For 7 crystals of space group P4/mmm, the table gives the mean nearest-neighbour distance, minimum direct gap and density. The values come from calculations with PBEsol+U, carried out in VASP.

| crystal | mean nearest-neighbour distance (Å) | minimum direct gap (eV) | density (g/cm³) |
|---|---|---|---|
| ScAlBi2O6 | 2.05 | 1.196 | 8.3 |
| Ba2TiSnO6 | 2.18 | 2.270 | 6.6 |
| Sr2TiSnO6 | 2.14 | 2.892 | 5.7 |
| Sr2ZrTiO6 | 2.15 | 2.694 | 5.2 |
| Ca2TiSnO6 | 2.11 | 3.058 | 4.6 |
| Ba3ZnP2O | 2.47 | 0.450 | 4.4 |
| Ba3MgP2O | 2.56 | 0.484 | 3.9 |

As a rule, a higher density goes with a smaller mean nearest-neighbour distance, though the rule need not hold for every pair. One exception is Ba2TiSnO6. Its density of 6.6 g/cm³ exceeds the 4.6 g/cm³ of Ca2TiSnO6, but its mean nearest-neighbour distance (2.18 Å) is larger than that of Ca2TiSnO6 (2.11 Å). Among these crystals, ScAlBi2O6 reaches the highest density. The crystal with the lowest density is Ba3MgP2O.